## Results for crystals that contain platinum: Debye temperature, mean nearest-neighbour distance and longitudinal speed of sound

In UPET 0.3.1, we ran PET-MAD-S 1.6 calculations on 11 crystals that contain platinum. The table holds the resulting Debye temperature, mean nearest-neighbour distance and longitudinal speed of sound. Keep in mind that the mean atomic mass is given by the formula. It is not an output of the calculations.

| crystal | structure | elastic Debye temperature (K) | mean nearest-neighbour distance (Å) | longitudinal speed of sound (km/s) | mean atomic mass (u) |
|---|---|---|---|---|---|
| LaPt2Sn | P4/mmm | 121.0 | 3.04 | 3.07 | 162 |
| Pt3Sn | Cu3Au type | 218.0 | 2.84 | 3.67 | 176 |
| AuPtSn8 | C222 | 179.1 | 2.82 | 3.05 | 134 |
| AuPt3 | Cu3Au type | 192.9 | 2.82 | 3.52 | 196 |
| La3Pt3As4 | I-43d | 235.5 | 2.76 | 3.83 | 130 |
| CuPt2W | P4/mmm | 333.5 | 2.68 | 4.42 | 159 |
| AlCuAgPt | Pmmm | 301.2 | 2.65 | 4.38 | 98 |
| Ti2PdPtSi4 | Pm | 326.4 | 2.46 | 5.25 | 64 |
| Pd3PtSi2Ge2 | Pm | 336.7 | 2.46 | 4.82 | 89 |
| Pd3PtSi3Ge | Pm | 358.6 | 2.45 | 5.05 | 84 |
| Pd2Pt2Si3Ge | Pm | 345.0 | 2.44 | 4.88 | 95 |

- The highest Debye temperature in the table belongs to Pd3PtSi3Ge and the lowest Debye temperature to LaPt2Sn.
- The Debye temperature and the mean nearest-neighbour distance tend to move in opposite directions in this table, although not every pair of crystals follows the pattern.
- Pt3Sn and AuPtSn8 go against this tendency. The Debye temperature is 218.0 K for Pt3Sn and 179.1 K for AuPtSn8, so it is higher for Pt3Sn, but the mean nearest-neighbour distance of Pt3Sn is larger: 2.84 Å compared with 2.82 Å.